**Effective electron mass, effective hole mass and mean nearest-neighbour distance of sheets that contain sulfur: calculated values**

This table gathers effective electron mass, effective hole mass and mean nearest-neighbour distance for 7 sheets that contain sulfur. All of them came from LDA calculations run in SIESTA.

```
crystal            form  electron mass (mₑ)  hole mass (mₑ)  mean nearest-neighbour distance (Å)
ZrS2           2 layers                0.44           0.240                                2.535
In4Te2SeS  single layer                0.19           0.245                                2.647
TiSn2S6        2 layers                0.59           0.321                                2.485
HfPtSe3S   single layer                0.41           0.433                                2.484
Cu2WS4     single layer                1.21           0.533                                2.244
MoS2           3 layers                0.70           0.700                                2.390
In2SeS         3 layers                0.15           1.874                                2.582
```

At one end of the range was Cu2WS4, with an effective electron mass of 1.21 mₑ. At the other was In2SeS, with 0.15 mₑ. Broadly, the crystals with the larger mean nearest-neighbour distances were those with the smaller effective electron masses. One exception was ZrS2 compared with HfPtSe3S. Its mean nearest-neighbour distance was larger, at 2.535 Å versus 2.484 Å, but its effective electron mass, at 0.44 mₑ, was larger than the 0.41 mₑ of HfPtSe3S. Averaged over the 3 crystals that contain selenium, the effective electron mass came to 0.25 mₑ. For the others it was 0.73 mₑ.